Using VASP with PBEsol, the estimated Vickers hardness and density were calculated for 7 crystals of space group R3m that contain arsenic. The table shows the results.

| crystal | estimated Vickers hardness (GPa) | density (g/cm³) |
|---|---|---|
| In4Sb2AsP | 3.4 | 5.5 |
| GaIn4As5 | 4.2 | 5.5 |
| Ga2In2SbAs3 | 4.4 | 5.5 |
| AlGa3SbAs3 | 5.8 | 5.0 |
| GaAl3As4 | 6.1 | 4.1 |
| Al5As4P | 6.1 | 3.5 |
| AlBAs2 | 9.0 | 4.3 |

- Grouping the crystals helps here: the 3 that contain indium have a mean density of 5.5 g/cm³, the rest a mean of 4.2 g/cm³.
- On the whole, the density is lower where the estimated Vickers hardness is higher.
- The tendency does not hold for AlBAs2 and Al5As4P: AlBAs2 has the higher estimated Vickers hardness, 9.0 GPa against 6.1 GPa, but a higher density, 4.3 g/cm³ against 3.5 g/cm³.